Results for crystals of space group C2/m that contain oxygen: densities of states near the Fermi level

I used Quantum ESPRESSO 7.5 with PBE to calculate the densities of states near the Fermi level for 6 crystals of space group C2/m that contain oxygen. The table gives the values I obtained. Before these calculations, I had relaxed the crystal structures with PBEsol. Unlike the other columns, the mean atomic mass comes from the formula and not from the calculations.

| crystal | mean atomic mass (u) | DOS within 0.2 eV of the Fermi level (states/eV per atom) |
|---|---|---|
| Sc2AlFeO6 | 26.87 | 0.27 |
| AlCo2CuO4 | 34.05 | 0.30 |
| AlCo2AgO4 | 39.59 | 0.30 |
| AlCo2AuO4 | 50.73 | 0.34 |
| TiAlBi2O6 | 58.88 | 0.31 |
| Au4PBrO4 | 96.28 | 0.58 |

I found the highest density of states near the Fermi level for Au4PBrO4, at 0.58 states/eV per atom, while the lowest belongs to Sc2AlFeO6, at 0.27 states/eV per atom. As far as I can see, the density of states near the Fermi level tends to be higher where the mean atomic mass is higher, with some exceptions. For TiAlBi2O6 and AlCo2AuO4, the relation is reversed. The mean atomic mass of TiAlBi2O6 is higher (58.88 u against 50.73 u), but its density of states near the Fermi level is lower (0.31 states/eV per atom against 0.34 states/eV per atom).